## Calculated distance to the site's neighbours and change in volume per atom of point defects in crystals that contain sulfur

Here we compare 19 point defects in crystals that contain sulfur. For each, the table gives the distance to the site's neighbours and change in volume per atom. These were calculated with PBE+D3(BJ), using VASP.

| crystal | crystal structure | defect | mean distance to neighbours (Å) | change in volume (%) |
|---|---|---|---|---|
| MoSeS | P-6m2 | 12.5% N | 2.0151 | -1.46 |
| Nb2CS2 | R-3m | 7.14% Ta | 2.3434 | 0.12 |
| Mo4TeS7 | Pm | 25% Fe | 2.3974 | -2.24 |
| TaMoSeS3 | P3m1 | Re-doped, cell of 24 atoms | 2.4042 | -1.09 |
| Mo2TeSe2S | P3m1 | 8.33% V | 2.4274 | -0.61 |
| PtSeS | P3m1 | Al-doped, cell of 24 atoms | 2.5223 | -1.44 |
| Ga2TeS | P-6m2 | 25% Zn, +1.5% biaxial strain in the (0001) plane | 2.5478 | -1.07 |
| W2SeS3 | Pmm2 | 25% Sb | 2.5991 | 7.62 |
| W2Mo2Se5S3 | P3m1 | Sc-doped, cell of 36 atoms | 2.5995 | 1.34 |
| PtSnS4 | P-3m1 | Sb-doped, cell of 24 atoms | 2.6371 | -0.54 |
| TaNbSe2S2 | P3m1 | 25% Br | 2.6468 | 1.00 |
| SnSeS | P3m1 | Sb-doped, cell of 24 atoms | 2.6646 | -0.10 |
| Sb2Te2S | P1 | Sn-doped, cell of 30 atoms | 2.6805 | -0.63 |
| AlPS4 | P222 | Br-doped, cell of 24 atoms | 2.7171 | 3.42 |
| GaInS2 | R3m | 25% Sb | 2.7457 | 6.16 |
| Ga4In4Se7S | Pm | 25% Pb | 2.8125 | 5.13 |
| Sn2Se3S | P3m1 | Bi-doped, cell of 24 atoms | 2.8662 | 1.63 |
| Sn4SeS7 | Cm | Br-doped, cell of 24 atoms | 2.8665 | 2.69 |
| Bi4Te3S3 | R3m | Se-doped, cell of 30 atoms | 3.0458 | 0.62 |

The change in volume per atom and the distance to the site's neighbours tend to go together. A larger change in volume per atom mostly comes with a larger distance to the site's neighbours. One exception is W2SeS3 with 25% Sb against Se-doped Bi4Te3S3. W2SeS3 with 25% Sb has the larger change in volume per atom (7.62 % against 0.62 %). Yet its distance to the site's neighbours is smaller: 2.5991 Å against 3.0458 Å.